# Values of volume per atom and effective electron mass in crystals of space group R3m

The table below lists the volume per atom and effective electron mass of 10 crystals of space group R3m, all calculated with PBE+D3(BJ) in VASP 6.6.1.

| crystal | volume per atom (Å³) | electron mass (mₑ) |
|---|---|---|
| MoTeS | 20.135 | 0.6 |
| In4SeS3 | 26.974 | 0.1 |
| In2BrN | 23.755 | 0.1 |
| ZrHfI2N2 | 20.427 | 0.9 |
| BiSbTeSeS | 27.961 | 0.2 |
| Y2TeSeO | 22.400 | 0.5 |
| RbNaBr2O8 | 21.045 | 0.7 |
| Ga4Se3S | 23.626 | 0.1 |
| ScSb3Te5S | 29.122 | 0.2 |
| LiBiNF | 14.424 | 0.7 |

The volume per atom ranges from 14.424 Å³ for LiBiNF up to 29.122 Å³ for ScSb3Te5S. The effective electron mass and the volume per atom mostly move in opposite directions here, with a larger effective electron mass usually meaning a smaller volume per atom. Compare BiSbTeSeS with Ga4Se3S: the effective electron mass is 0.2 mₑ for BiSbTeSeS and 0.1 mₑ for Ga4Se3S, so BiSbTeSeS has the larger effective electron mass. Even so, its volume per atom of 27.961 Å³ is larger than the 23.626 Å³ of Ga4Se3S. Another pair that does not fit is ScSb3Te5S and In2BrN. Although ScSb3Te5S has the larger effective electron mass, at 0.2 mₑ versus 0.1 mₑ, its volume per atom is larger: 29.122 Å³ against 23.755 Å³ for In2BrN. Among the 5 crystals that contain sulfur, the volume per atom averages 25.564 Å³, while the other crystals average 20.410 Å³.